## Table of effective electron mass and band gap for single layers

Below are 10 single layers with their effective electron mass and band gap. Each value was calculated in GPAW 26.7.0 with LDA. Before these calculations, all structures had been relaxed with PBE+D3(BJ).

\begin{tabular}{lrr}
\hline
crystal & electron mass (mₑ) & band gap (eV) \\
\hline
MgHgI4 & 0.54 & 1.9 \\
Sb2S3 & 0.15 & 0.6 \\
SiS2 & 0.48 & 3.1 \\
Bi2TeSe2 & 0.09 & 1.1 \\
Ga3InSe4 & 0.15 & 1.7 \\
MgZnCl4 & 0.46 & 4.3 \\
GaSe & 0.15 & 1.9 \\
MgI2 & 0.75 & 3.8 \\
Mg4H2O5 & 0.81 & 2.7 \\
Si3As2O9 & 8.70 & 5.3 \\
\hline
\end{tabular}

As a rule of thumb, a larger effective electron mass comes with a larger band gap in this table. Some crystals do not follow it. The trend does not hold for Mg4H2O5 and MgZnCl4. Effective electron mass: 0.81 mₑ for Mg4H2O5, 0.46 mₑ for MgZnCl4. Band gap: 2.7 eV for Mg4H2O5, 4.3 eV for MgZnCl4. So Mg4H2O5 has the larger effective electron mass, but its band gap is smaller. Si3As2O9 has the largest effective electron mass in the table, 8.70 mₑ. Bi2TeSe2 has the smallest effective electron mass, 0.09 mₑ.